**Computed substitution energy and gap between filled and empty levels, tungsten-doped crystals**

We calculate the substitution energy and gap between filled and empty levels of 6 tungsten-doped crystals with PBEsol, using SIESTA, and collect the results in the table below.

\begin{tabular}{lrrrr}
\hline
crystal & crystal structure & defect & substitution energy (eV) & gap between filled and empty levels (eV) \\
\hline
LaAlO3 & R-3c & W-doped, cell of 40 atoms & 9.705 & 1.39 \\
ZnS & P6\_3mc & W-doped, cell of 32 atoms & 4.694 & 0.07 \\
ScTa2AlO8 & Imm2 & W-doped, cell of 36 atoms & 3.342 & 0.23 \\
NaNO2 & Imm2 & W-doped, cell of 32 atoms & 2.481 & 0.10 \\
AlInO3 & R3c & W-doped, cell of 40 atoms & 2.172 & 0.00 \\
MoS2 & – & W-doped, sheet, cell of 36 atoms & 0.247 & 1.80 \\
\hline
\end{tabular}

Sorting by substitution energy does not bring the gap between filled and empty levels values into any clear order. Of all crystals in the table, W-doped LaAlO3 has the highest substitution energy (9.705 eV) and W-doped MoS2 the lowest (0.247 eV). Defect energies on this page are for neutral defects, with atoms exchanged with the pure elements.